Quantum ESPRESSO was used with LDA to calculate the density of states near the Fermi level and Fermi velocity of 9 crystals of space group Fmmm. The table gives the results. All structures had first been relaxed with PBEsol. The mean atomic mass comes from the formula alone. No calculation is needed for it.

| crystal | DOS within 0.2 eV of the Fermi level (states/eV per atom) | mean atomic mass (u) | mean Fermi velocity (×10⁵ m/s) |
|---|---|---|---|
| Re2W | 0.9 | 185.42 | 6.8 |
| ReW2 | 0.8 | 184.63 | 6.8 |
| Nb2W | 0.9 | 123.22 | 5.8 |
| WMo2 | 0.6 | 125.25 | 7.3 |
| Ta2W | 0.9 | 181.91 | 5.7 |
| Hf2W | 1.4 | 180.27 | 3.6 |
| NbW2 | 0.4 | 153.53 | 8.4 |
| TaW2 | 0.4 | 182.88 | 8.1 |
| TiW2 | 1.0 | 138.52 | 4.6 |

The Fermi velocity is highest for NbW2 and lowest for Hf2W. The values are 8.4 ×10⁵ m/s and 3.6 ×10⁵ m/s. Crystals with a higher density of states near the Fermi level mostly have a lower Fermi velocity.